## Crystals of space group P2_1/c: calculated band gap, density and mean nearest-neighbour distance

The following table gives calculated values of band gap, density and mean nearest-neighbour distance for 8 crystals of space group P2_1/c. The calculations were carried out in CP2K at the rev-vdW-DF2 level. Unlike the other columns, the mean atomic mass was not calculated but derived from the formula of each crystal.

| crystal | band gap (eV) | density (g/cm³) | mean atomic mass (u) | mean nearest-neighbour distance (Å) |
|---|---|---|---|---|
| GeH3F | 5.4 | 2.420 | 18.9 | 1.5938 |
| TiGeO4 | 1.4 | 4.992 | 30.7 | 1.9262 |
| ZrHfO4 | 3.6 | 7.319 | 55.6 | 2.0800 |
| PdPtS4 | 0.3 | 6.023 | 71.6 | 2.2131 |
| FeAsS | 0.7 | 6.220 | 54.3 | 2.2517 |
| OsAsS | 1.2 | 9.867 | 99.1 | 2.3679 |
| PdPtSe4 | 0.0 | 7.569 | 102.9 | 2.4707 |
| PdPtTe4 | 0.0 | 8.797 | 135.3 | 2.7695 |

The calculated mean nearest-neighbour distance reaches its largest value for PdPtTe4, namely 2.7695 Å, and its smallest for GeH3F, namely 1.5938 Å. The mean nearest-neighbour distance and the mean atomic mass broadly rise together: crystals whose mean nearest-neighbour distance is larger usually also have a higher mean atomic mass.

An exception to the trend appears when FeAsS is compared with ZrHfO4. The mean nearest-neighbour distance of FeAsS, 2.2517 Å, is larger than that of ZrHfO4, 2.0800 Å, and still its mean atomic mass is lower, 54.3 u against 55.6 u. The series PdPtS4 2.2131 Å, PdPtSe4 2.4707 Å, PdPtTe4 2.7695 Å differs only in one element, which moves down a group of the periodic table, and the mean nearest-neighbour distance grows with every step.